The table below lists the minimum direct gap and density of 11 crystals of space group I4/mcm, calculated with r2SCAN in VASP 6.6.1.

```
crystal  minimum direct gap (eV)  density (g/cm³)
TlBiSe2                      0.9              7.7
KSn2I5                       1.9              4.7
KClF4                        4.0              2.5
SrTe2                        1.6              5.4
AgAuF4                       1.1              7.2
CdPbTe2                      0.7              7.8
TiZnO3                       2.1              5.1
SrS2                         2.4              3.5
TlAgI2                       1.9              6.8
LiGaTe2                      0.5              5.1
KIF4                         3.5              3.6
```

- KClF4 tops the table for minimum direct gap with 4.0 eV, while LiGaTe2 comes last with 0.5 eV.
- On the whole, the minimum direct gap tends to fall as the density rises.
- For AgAuF4 and LiGaTe2 the pattern is reversed: AgAuF4 has the higher density (7.2 g/cm³ vs 5.1 g/cm³) but the larger minimum direct gap (1.1 eV vs 0.5 eV).
- For the 3 entries that contain potassium, the mean minimum direct gap comes to 3.1 eV. For all other entries it is 1.4 eV.